Computed density and volume per atom of crystals of space group C2/m that contain platinum

The following table holds the density and volume per atom of 16 crystals of space group C2/m that contain platinum. All values come from calculations with PBE in CP2K. These calculations do not show whether all of these crystals can be made, and some of them exist only on paper.

```
crystal,density (g/cm³),volume per atom (Å³)
Co2PdPtO4,9.467,10.60
Hf4CdPt,13.663,20.69
V2PtP2Br2,6.446,19.09
PdPt4,18.854,15.62
MgHf4Pt,12.487,20.69
CoNi2Pt,12.430,12.40
Sr2PtSO6,5.619,14.73
Zn5Ni4Pt,9.883,12.71
Al3Pt,7.333,15.63
Hf4ZnPt,13.682,19.71
ZnPtSe2,7.988,21.74
Fe2PdPt,12.119,14.15
PtIr,21.411,15.02
Pt3Ge,17.328,15.76
CoPtSi4,6.993,14.50
HgPtSe2,8.176,28.11
```

HgPtSe2 gives the largest volume per atom, 28.11 Å³. At the other end, Co2PdPtO4 gives 10.60 Å³. In this table the density and the volume per atom show no clear relation. Density equals the mean atomic mass divided by the volume per atom. With the mass in u and the volume in Å³, multiplying by 1.6605 gives g/cm³.